## Band gaps of crystals of space group I-4m2 that contain oxygen

Below are 9 crystals of space group I-4m2 that contain oxygen with their band gaps. The values come from calculations with mBJ, run in VASP 6.6.1. Before these calculations, the structures were relaxed with PBE. The calculations do not give the mean atomic mass. The formula does.

```
crystal    mean atomic mass (u)  band gap (eV)
ZrHfO4                     55.6          5.030
Hf2SiGeO8                  48.8          6.735
YVSi2O8                    27.0          1.479
Ti2SiSnO8                  30.9          2.873
Hf2TiSiO8                  46.7          4.730
VInSi2O8                   29.2          1.747
ZrHf2SiO8                  50.4          5.631
ScVSi2O8                   23.3          1.695
HfTiSi2O8                  34.2          3.365
```

The band gap ranges from 1.479 eV for YVSi2O8 to 6.735 eV for Hf2SiGeO8. The mean atomic mass and the band gap tend to rise together. A higher mean atomic mass mostly goes with a larger band gap. One exception is ZrHfO4. It has a higher mean atomic mass than Hf2SiGeO8 (55.6 u against 48.8 u), but a smaller band gap (5.030 eV against 6.735 eV). The 5 crystals that contain hafnium have a mean band gap of 5.098 eV. The others have a mean of 1.949 eV.